### Mean nearest-neighbour distances of crystals of three elements

For 10 crystals of three elements, we calculated the mean nearest-neighbour distances using MACE-MPA-0 as implemented in MACE, and the results are collected here. Mean atomic masses are taken from the chemical formulas rather than from the calculations.

\begin{tabular}{lrr}
\hline
crystal & mean atomic mass (u) & mean nearest-neighbour distance (Å) \\
\hline
GaPtRe2 (Pmmm) & 159 & 2.5875 \\
SnPb3Se4 (P4/mmm) & 132 & 3.0695 \\
LuTlS2 (R-3m) & 111 & 2.8428 \\
Ti2ZnPt (P4mm) & 89 & 2.6921 \\
Li2InPt (F-43m) & 81 & 2.7770 \\
Cr2SbAs (P-6m2) & 75 & 2.6181 \\
TaNbO4 (P2\_1/c) & 56 & 2.0372 \\
ZrSi2N4 (P2\_1/m) & 29 & 1.7911 \\
Mg4CuO5 (I4/m) & 24 & 2.1111 \\
SiCN2 (Pmn2\_1) & 17 & 1.5435 \\
\hline
\end{tabular}

Crystals with a higher mean atomic mass tend to have a larger mean nearest-neighbour distance as well. Compare GaPtRe2 and Li2InPt: the mean atomic mass is higher for GaPtRe2 (159 u against 81 u), while the mean nearest-neighbour distance of GaPtRe2 is smaller (2.5875 Å against 2.7770 Å). The mean nearest-neighbour distance is largest for SnPb3Se4 (3.0695 Å) and smallest for SiCN2 (1.5435 Å).